For 6 point defects in crystals that contain tellurium, the table gives the maximum atomic spin moment, distance to the site's neighbours and density of states near the Fermi level as calculated with rev-vdW-DF2 in VASP 6.6.1.

| crystal | crystal structure | defect | max. spin moment of an atom (μB) | mean distance to neighbours (Å) | DOS within 0.4 eV of the Fermi level (states/eV per atom) |
|---|---|---|---|---|---|
| NbWTe2S2 | P-6m2 | Fe-doped, cell of 24 atoms | 0.67 | 2.62 | 0.523 |
| VWTe2S2 | P-6m2 | Sb-doped, cell of 24 atoms | 0.88 | 2.64 | 0.533 |
| TaWTe4 | P-6m2 | Fe-doped, cell of 24 atoms | 1.56 | 2.65 | 0.557 |
| TiTaTe4 | P-3m1 | Mn-doped, cell of 24 atoms | 2.76 | 2.70 | 0.592 |
| TiPtTe2Se2 | P-3m1 | 25% Br | 0.00 | 2.69 | 0.689 |
| VMoTe4 | P-6m2 | 25% Sb | 0.74 | 2.80 | 0.736 |

In the table, VMoTe4 with 25% Sb has the highest density of states near the Fermi level, at 0.736 states/eV per atom, and Fe-doped NbWTe2S2 has the lowest density of states near the Fermi level, at 0.523 states/eV per atom. The density of states near the Fermi level and the distance to the site's neighbours tend to rise together. An exception: TiPtTe2Se2 with 25% Br, with a higher density of states near the Fermi level than Mn-doped TiTaTe4 (0.689 states/eV per atom against 0.592 states/eV per atom), has a distance to the site's neighbours of 2.69 Å, which is smaller than the 2.70 Å of Mn-doped TiTaTe4. For the 3 crystals that contain tungsten, the density of states near the Fermi level averages 0.538 states/eV per atom, compared with 0.672 states/eV per atom for all others.